## Poisson's ratio, mean nearest-neighbour distance, Debye temperature and elastic constant C11 for a set of crystals that contain zinc

Below are calculated values of Poisson's ratio, mean nearest-neighbour distance, Debye temperature and elastic constant C11 for 7 crystals that contain zinc. The calculations used Stillinger-Weber in LAMMPS. Not every crystal here is known to be makeable. Some of them exist only as calculations.

| crystal | structure | Poisson's ratio | mean nearest-neighbour distance (Å) | elastic Debye temperature (K) | C11 (GPa) |
|---|---|---|---|---|---|
| Zn3Hg3Te5Se | P3m1 | 0.3407 | 2.65 | 170 | 72.7 |
| ZnCd2Se2S | I-4m2 | 0.2674 | 2.50 | 282 | 113.2 |
| Zn7HgTe2S6 | P3m1 | 0.3464 | 2.40 | 309 | 175.4 |
| Zn5CdTeS5 | P3m1 | 0.3530 | 2.39 | 317 | 166.9 |
| Zn3CdTe3Se | P3m1 | 0.3184 | 2.62 | 216 | 81.6 |
| ZnCdTe2 | I-42d | 0.3140 | 2.69 | 199 | 68.8 |
| Zn5HgTeS5 | P3m1 | 0.4255 | 2.39 | 195 | 107.7 |

The Poisson's ratio ranges from 0.2674 for ZnCd2Se2S to 0.4255 for Zn5HgTeS5. In this table, the Poisson's ratio tends to be lower where the mean nearest-neighbour distance is larger. Compare Zn3Hg3Te5Se with ZnCd2Se2S. The mean nearest-neighbour distance of Zn3Hg3Te5Se is larger, at 2.65 Å versus 2.50 Å. Its Poisson's ratio, at 0.3407 versus 0.2674, is higher all the same.